**Band gaps for a set of crystals that contain gallium**

The band gaps given here for 9 crystals that contain gallium are calculated values (PBEsol0, the unnamed code). All crystal structures were relaxed beforehand with r2SCAN. The column of mean atomic masses follows from the formulas and requires no calculation of the crystals.

| crystal | mean atomic mass (u) | band gap (eV) |
|---|---|---|
| GaInSb2 (Pmn2_1) | 107.02 | 0.935 |
| Ga3Sb2As (Imm2) | 87.94 | 1.212 |
| Al2GaIn2B3P8 (Pm) | 39.60 | 1.778 |
| AlGaInBP4 (Pm) | 43.28 | 1.978 |
| Sc2GaN3 (P-3m1) | 33.61 | 2.533 |
| GaInBN3 (P3m1) | 39.56 | 2.678 |
| AlGa2InP4 (Amm2) | 50.64 | 2.690 |
| ScGaBN3 (P3m1) | 27.92 | 3.940 |
| AlGaBN3 (P3m1) | 24.92 | 4.790 |

The mean atomic mass tends to decrease as the band gap increases: crystals whose band gap is larger mostly have a lower mean atomic mass. AlGa2InP4 and Al2GaIn2B3P8 do not follow this trend. AlGa2InP4 has the larger band gap (2.690 eV against 1.778 eV), but its mean atomic mass is higher (50.64 u against 39.60 u). For the 4 crystals that contain nitrogen, the mean band gap is 3.485 eV. For the remaining crystals it is 1.719 eV. With 4.790 eV, the band gap of AlGaBN3 is the largest in the set. With 0.935 eV, that of GaInSb2 is the smallest.

Calculations of this kind do not establish whether all of these crystals can be synthesized. Some of them exist only as computed structures.